Listed here are maximum atomic spin moment and volume per atom for 9 crystals that contain silver. They were obtained from calculations with VASP at the PBE+U level. Unlike the other columns, the mean atomic mass is obtained from the formula and not computed.

| crystal | structure | max. spin moment of an atom (μB) | volume per atom (Å³) | mean atomic mass (u) |
|---|---|---|---|---|
| FeAgBO3 | P-1 | 3.73 | 11.9 | 37 |
| CoAgP2O7 | P2_1 | 2.77 | 13.2 | 31 |
| NiAgSiO4 | P2_12_12_1 | 1.83 | 14.2 | 37 |
| NaCrAgF6 | P321 | 2.83 | 14.3 | 33 |
| VAg5HgO6 | P-31c | 0.00 | 14.3 | 68 |
| CoAgSiO4 | C222_1 | 3.05 | 14.8 | 37 |
| VAg2F5 | C2/c | 1.90 | 15.0 | 45 |
| Eu2Al5Ag5 | Pmmm | 6.73 | 20.5 | 82 |
| Eu3Ag6Pb5 | Pmmn | 6.76 | 26.7 | 153 |

In this table the volume per atom is largest for Eu3Ag6Pb5 and smallest for FeAgBO3, with values of 26.7 Å³ and 11.9 Å³. Crystals with a larger volume per atom tend to have a higher mean atomic mass as well, though not in every case. NaCrAgF6 and FeAgBO3 do not follow this tendency. NaCrAgF6 has the larger volume per atom (14.3 Å³ against 11.9 Å³), but its mean atomic mass (33 u) is lower than that of FeAgBO3 (37 u). Averaged over the 5 crystals that contain oxygen, the volume per atom is 13.7 Å³, against 19.1 Å³ for the remaining crystals.